### Tungsten vacancies: defect formation energy, density of states near the Fermi level and outward shift of the neighbours

The table lists the defect formation energy, density of states near the Fermi level and outward shift of the neighbours of 8 tungsten vacancies, calculated with PBE+D3(BJ) in VASP 6.6.1.

| crystal | crystal structure | defect | defect formation energy (eV) | DOS within 0.4 eV of the Fermi level (states/eV per atom) | mean outward shift of neighbours (Å) |
|---|---|---|---|---|---|
| NbWS4 | R3m | W vacancy, cell of 23 atoms | 6.3 | 0.650 | 0.04 |
| TaWS4 | P-3m1 | W vacancy, cell of 35 atoms | 5.8 | 0.370 | 0.02 |
| NbWTeS3 | P3m1 | W vacancy, cell of 23 atoms | 6.0 | 0.803 | 0.02 |
| TaW3S8 | Pmm2 | W vacancy (site 3 of 3), cell of 23 atoms | 6.4 | 0.539 | 0.02 |
| NbW2MoS8 | P3m1 | W vacancy (site 1 of 2), cell of 35 atoms | 6.0 | 0.240 | 0.00 |
| WMoTe4 | P2_1/m | W vacancy, cell of 23 atoms | 1.8 | 0.484 | −0.01 |
| VWSe4 | P-6m2 | W vacancy, cell of 23 atoms | 4.8 | 0.577 | −0.03 |
| WTeS | P3m1 | W vacancy (site 1 of 4), cell of 35 atoms | 2.3 | 0.232 | −0.09 |

On the whole, the outward shift of the neighbours is larger where the defect formation energy is higher. Against this tendency, the W vacancy in NbW2MoS8 has a higher defect formation energy than the W vacancy in TaWS4 (6.0 eV against 5.8 eV) and still a smaller outward shift of the neighbours (0.00 Å against 0.02 Å). The outward shift of the neighbours ranges from −0.09 Å for the W vacancy in WTeS to 0.04 Å for the W vacancy in NbWS4. Averaged over the 3 crystals that contain niobium, the outward shift of the neighbours is 0.02 Å, compared with −0.02 Å for the rest.